# Volume per atom and density of crystals of two elements

Below you'll find volume per atom and density for 7 crystals of two elements. These are calculated values. I used VASP with PW91. I didn't calculate the mean atomic mass. It's taken from the formula of each crystal.

```
crystal             mean atomic mass (u)  volume per atom (Å³)  density (g/cm³)
BaS (rock salt)                    84.70                  33.5             4.19
AlAs (zinc blende)                 50.95                  23.5             3.60
LiHg (CsCl type)                  103.77                  18.9             9.12
TiPt (CsCl type)                  121.47                  16.1            12.50
PbO2 (P4_2/mnm)                    79.73                  14.8             8.94
MnF2 (P4_2/mnm)                    30.98                  13.6             3.79
RhO2 (fluorite)                    44.97                   9.9             7.57
```

- For density, TiPt is at the top with 12.50 g/cm³. AlAs is at the bottom with 3.60 g/cm³.
- If you sort by density, the mean atomic mass mostly rises along with it. A higher density tends to mean a higher mean atomic mass.
- BaS and PbO2 are a counterexample. With 8.94 g/cm³ against 4.19 g/cm³, PbO2 has the higher density. But its mean atomic mass is lower: 79.73 u, against 84.70 u for BaS.
- The atoms of BaS are heavier, but BaS is still less dense than PbO2. Each atom takes more room, 33.5 Å³ against 14.8 Å³. That explains it.